The table below lists the defect formation energy, outward shift of the neighbours and maximum shift of a host atom of 16 point defects in crystals that contain arsenic. All values were calculated with PBEsol in VASP.

```
crystal      crystal structure                                                               defect  defect formation energy (eV)  mean outward shift of neighbours (Å)  max. shift of a host atom (Å)
Al4AsP3                     Cm                            P vacancy (site 3 of 3), cell of 31 atoms                         4.021                                  -0.2                           0.62
In4AsP3                   Amm2                  In vacancy (next to 1 As and 3 P), cell of 31 atoms                         3.859                                  -0.3                           0.57
In3AsPN                   Imm2                   In vacancy (next to 2 N and 2 P), cell of 29 atoms                         3.420                                  -0.2                           0.83
Ga4As3P                  P-43m                                         As vacancy, cell of 31 atoms                         3.258                                  -0.3                           0.29
Ca2AuAs                   Immm  As vacancy, −3% biaxial strain in the (110) plane, cell of 31 atoms                         2.462                                   0.0                           0.13
MoAs                  P6_3/mmc                                         As vacancy, cell of 31 atoms                         2.384                                   0.0                           0.08
Al2SbAs                    R3m                                  Al-on-Sb antisite, cell of 28 atoms                         2.384                                  -0.1                           0.19
BaZn2As2                I4/mmm                                  Zn-on-As antisite, cell of 25 atoms                         2.167                                  -0.2                           0.32
Al4Sb3As                 I-42m                                  Sb-on-Al antisite, cell of 32 atoms                         1.758                                   0.3                           0.51
Ga4In2As3P3                 Cm           As-on-In antisite (next to 2 As and 2 P), cell of 24 atoms                         1.413                                   0.0                           0.17
MgCd2AsP                  P3m1            Cd vacancy (next to 3 As, 3 Cd and 1 P), cell of 29 atoms                         1.083                                  -0.2                           0.26
BeGeAs2                   P3m1                                  As-on-Ge antisite, cell of 36 atoms                         0.894                                   0.1                           0.06
In4SbAsP2                   Pm                                  Sb-on-As antisite, cell of 32 atoms                         0.392                                   0.1                           0.14
AlIn4Sb3As2                R3m          Sb-on-As antisite (next to 3 Al and 1 In), cell of 30 atoms                         0.120                                   0.1                           0.15
In8As7P                  I-42m                     P-on-As antisite (site 2 of 3), cell of 32 atoms                         0.017                                  -0.1                           0.07
GaIn4As2P3                 R3m                    P-on-As antisite (next to 4 In), cell of 30 atoms                        -0.078                                  -0.1                           0.08
```

The P vacancy in Al4AsP3 has the highest defect formation energy in the table (4.021 eV), while the lowest defect formation energy belongs to the P-on-As antisite in GaIn4As2P3 (-0.078 eV). On the whole, the defect formation energy tends to be higher where the maximum shift of a host atom is larger. The Cd vacancy in MgCd2AsP and the As vacancy in Ca2AuAs go against this tendency. The Cd vacancy in MgCd2AsP has the larger maximum shift of a host atom of the two (0.26 Å against 0.13 Å), but its defect formation energy (1.083 eV) is lower than that of the As vacancy in Ca2AuAs (2.462 eV).

Here the defects carry no charge, and the energies assume that atoms are exchanged with the pure elements.